**Minimum direct gaps of crystals of three elements**

Below are the minimum direct gaps for 15 crystals of three elements, calculated with rSCAN as implemented in VASP 6.6.1. The crystal structures were relaxed beforehand with r2SCAN. The mean atomic mass does not depend on the calculations at all, as it is fixed by the formula.

| crystal | structure | mean atomic mass (u) | minimum direct gap (eV) |
|---|---|---|---|
| HfTiO4 | P2_12_12 | 48.4 | 3.06 |
| TiSnS4 | I-4 | 49.1 | 1.54 |
| HfSiC2 | P3m1 | 57.6 | 1.53 |
| Sc2GaN3 | I4/mmm | 33.6 | 0.89 |
| Zn5Se2S3 | Cm | 58.1 | 2.23 |
| HfSnO4 | Cm | 60.2 | 3.52 |
| SiGe5N8 | R-3m | 35.9 | 2.69 |
| CsClO3 | Pnma | 43.3 | 6.14 |
| K5NaS3 | P-62m | 35.0 | 1.84 |
| LiScO2 | P4_12_12 | 21.0 | 4.80 |
| TaNbO5 | P2/m | 50.6 | 2.52 |
| Sc5InN6 | Cm | 35.3 | 2.26 |
| SrHfO3 | cubic perovskite | 62.8 | 4.66 |
| CaMg2Sb2 | P-3m1 | 66.4 | 1.93 |
| Rb3BiCl6 | Fm-3m | 67.8 | 4.43 |

The minimum direct gap is largest for CsClO3, at 6.14 eV, and smallest for Sc2GaN3, at 0.89 eV. Comparing the minimum direct gap with the mean atomic mass row by row, no consistent pattern shows up. The mean minimum direct gap is 4.12 eV over the 6 crystals that contain oxygen and 2.15 eV over the others.